Computed minimum direct gaps for selected crystals of space group C2

We calculated the minimum direct gaps for 6 crystals of space group C2 with r2SCAN+D3(BJ) in VASP 6.6.1. The results are given in the table. All crystal structures had been relaxed beforehand with PBEsol. Only the mean atomic mass was independent of the calculations, being fixed by the formula of each crystal.

```
crystal,mean atomic mass (u),minimum direct gap (eV)
CO2,14.67,8.4
MgZnO2,30.42,2.4
Si3Ge3N8,29.59,3.7
SiO2,20.03,6.4
GeO2,34.88,4.2
KInH2O2,31.32,0.5
```

Reading down the column, we found the largest minimum direct gap for CO2 (8.4 eV) and the smallest minimum direct gap for KInH2O2 (0.5 eV). Crystals with a larger minimum direct gap mostly had a lower mean atomic mass, though the tendency was not strict. One exception was GeO2. Its minimum direct gap of 4.2 eV was larger than the 2.4 eV of MgZnO2, but its mean atomic mass of 34.88 u was higher than the 30.42 u of MgZnO2.